**Calculated minimum direct gaps for crystals that contain sulfur**

Using VASP 6.6.1 with HSEsol, the minimum direct gaps were calculated for 14 crystals that contain sulfur, and the results are collected in the table below. A separate method, PBEsol, was used to relax the crystal structures before these calculations were made. The mean atomic mass in the table is not a result of the calculations. It follows directly from the formula of each crystal.

| crystal | mean atomic mass (u) | minimum direct gap (eV) |
|---|---|---|
| NiS (P4_2/mmc) | 45.4 | 2.038 |
| Zn3BeSeS3 (P3m1) | 47.5 | 3.076 |
| K2ZrSb2S6 (P-3) | 55.0 | 2.214 |
| Zn2SeS (P-4m2) | 60.4 | 2.701 |
| K2HfSb2S6 (P-3) | 63.0 | 2.474 |
| MgCd2SeS2 (P3m1) | 65.4 | 1.973 |
| InCuSeS (Pmm2) | 72.3 | 0.852 |
| Zn2TeS (P3m1) | 72.6 | 1.176 |
| LiAuS (P6_3/mmc) | 78.7 | 0.212 |
| Lu2SO2 (P-3m1) | 82.8 | 4.194 |
| Cd6TeSeS4 (P3m1) | 84.1 | 0.522 |
| Cd8Se5S3 (P2/m) | 86.9 | 0.444 |
| Rb2Pt3S4 (Fmmm) | 98.3 | 2.534 |
| IrSbS (Pca2_1) | 115.3 | 2.219 |

Looking at the minimum direct gap, the two ends of the range are Lu2SO2 with 4.194 eV and LiAuS with 0.212 eV. In this table, there is no clear relation between the minimum direct gap and the mean atomic mass. If the table is split, the 3 crystals that contain cadmium give a mean minimum direct gap of 0.980 eV, and the remaining crystals give 2.154 eV. Although the minimum direct gap of K2ZrSb2S6 (2.214 eV) is almost equal to that of IrSbS (2.219 eV), the mean atomic mass differs clearly: 55.0 u against 115.3 u.